# Results for mean nearest-neighbour distance, ionisation energy, surface energy and electron affinity of films that contain oxygen

The table lists the mean nearest-neighbour distance, ionisation energy, surface energy and electron affinity of 17 films that contain oxygen, as calculated with PBEsol in Quantum ESPRESSO.

```
crystal         crystal structure    film  mean nearest-neighbour distance (Å)  ionisation energy (eV)  surface energy (J/m²)  electron affinity (eV)
BaSr4O5(010)                 Immm  10.4 Å                                 2.50                    3.55                  0.486                     1.1
Y2O3(0001)                   R-3c  14.9 Å                                 2.18                    3.49                  1.520                     1.1
KLaTi2O6(100)               I-42m  10.9 Å                                 1.99                    6.21                  0.945                     3.8
SnO2(001)                  rutile   6.4 Å                                 1.99                    6.95                  1.834                     6.1
NaNbO3(11-20)                 R3c  11.0 Å                                 1.97                    6.52                  0.925                     4.0
TaNO(100)                    C2/m   6.2 Å                                 1.95                    7.41                  0.794                     5.0
ZrTiO4(001)                  P2_1  10.2 Å                                 1.93                    4.06                  2.522                     1.5
LiTaO3(100)                  Cmcm  13.2 Å                                 1.89                    7.77                  0.182                     4.1
NaLiAl2O4(010)               C2/m   5.7 Å                                 1.86                    5.59                  1.551                     2.0
TaAlO4(010)                  Pbcn  16.9 Å                                 1.86                    7.13                  1.409                     3.8
TaNbO5(010)                P2_1/m   3.8 Å                                 1.85                    6.77                  0.596                     4.0
GeO2(100)                  rutile   6.6 Å                                 1.85                    8.48                  1.059                     6.2
CdSe2O5(001)                 C2/c  10.4 Å                                 1.77                    6.62                  0.208                     3.5
Al2O3(001)                   C2/m   5.5 Å                                 1.75                    6.62                  1.132                     3.6
Ba2CaB2O6(100)               C2/m   8.4 Å                                 1.70                    4.21                  0.848                     1.1
V2O5(010)                    Pmmn  11.7 Å                                 1.69                    6.66                  0.695                     5.4
SiO2(100)                  Pna2_1  10.2 Å                                 1.58                    6.92                  2.046                     4.5
```

Where the ionisation energy is higher, the electron affinity is mostly larger too. An exception is found in TaAlO4(010) and V2O5(010): the ionisation energy of TaAlO4(010) is higher (7.13 eV against 6.66 eV), yet its electron affinity is smaller (3.8 eV against 5.4 eV).